The following table gives calculated Fermi velocity and density of states near the Fermi level for 8 crystals that contain tungsten. The calculations used LDA+SOC and were carried out in FLEUR. The structures used here were first relaxed with PBEsol. The tabulated values were then calculated on those fixed structures. Do not count the mean atomic mass among the computed results. It is fixed by the formula.

\begin{tabular}{lrrr}
\hline
crystal & mean Fermi velocity (×10⁵ m/s) & DOS within 0.2 eV of the Fermi level (states/eV per atom) & mean atomic mass (u) \\
\hline
TaW2 (CdI2 type) & 7.681 & 0.414 & 182.88 \\
NbW2 (I4/mmm) & 7.860 & 0.397 & 153.53 \\
W2Mo (I4/mmm) & 7.075 & 0.504 & 154.54 \\
TaW2 (I4/mmm) & 7.788 & 0.407 & 182.88 \\
VW2 (Fmmm) & 6.380 & 0.522 & 139.54 \\
W2Mo (CdI2 type) & 7.580 & 0.506 & 154.54 \\
NbW2 (CdI2 type) & 7.658 & 0.456 & 153.53 \\
TiW2 (CdI2 type) & 3.626 & 1.044 & 138.52 \\
\hline
\end{tabular}

Sorting by density of states near the Fermi level and by Fermi velocity gives broadly opposite orders, since crystals with a higher density of states near the Fermi level tend to have a lower Fermi velocity. A counterexample: W2Mo (CdI2 type) (density of states near the Fermi level 0.506 states/eV per atom, Fermi velocity 7.580 ×10⁵ m/s) and W2Mo (I4/mmm) (density of states near the Fermi level 0.504 states/eV per atom, Fermi velocity 7.075 ×10⁵ m/s). The density of states near the Fermi level of W2Mo (CdI2 type) is higher, yet its Fermi velocity is higher. The highest Fermi velocity in the table belongs to NbW2 (I4/mmm), and the lowest Fermi velocity belongs to TiW2.